Calculated density and volume per atom for crystals that contain niobium

For 9 crystals that contain niobium, the density and volume per atom given here were computed at the PBEsol level using SIESTA. Of the quantities listed, the mean atomic mass is the one determined by the formula and not by the calculations.

| crystal | structure | mean atomic mass (u) | density (g/cm³) | volume per atom (Å³) |
|---|---|---|---|---|
| HfNbP2 | P6_3mc | 83 | 8.27 | 16.7 |
| Nb2W2Mo | C2/m | 130 | 13.25 | 16.3 |
| Ta3Nb2VN6 | P-6 | 72 | 10.90 | 11.0 |
| TiNbN2 | P4/mmm | 42 | 6.98 | 10.0 |
| TaNb3Bi4 | Pmm2 | 162 | 11.82 | 22.8 |
| TiNbAl4CuRu | Pmm2 | 52 | 5.78 | 14.8 |
| Ta4NbN5 | Amm2 | 89 | 13.84 | 10.6 |
| Nb2SiC | P-6m2 | 56 | 6.87 | 13.7 |
| Nb2MnGe | Ama2 | 78 | 8.73 | 14.9 |

The volume per atom is largest for TaNb3Bi4 and smallest for TiNbN2, with values of 22.8 Å³ and 10.0 Å³ respectively. Crystals with a larger volume per atom tend to have a higher mean atomic mass as well, although the trend is not without exceptions. One departure concerns TiNbAl4CuRu and Ta4NbN5. The volume per atom is 14.8 Å³ for TiNbAl4CuRu and 10.6 Å³ for Ta4NbN5, while the mean atomic mass is 52 u and 89 u respectively, so the mean atomic mass of TiNbAl4CuRu is lower despite the larger volume per atom. Averaged over the 3 crystals that contain nitrogen, the volume per atom is 10.5 Å³. The remaining crystals average 16.5 Å³.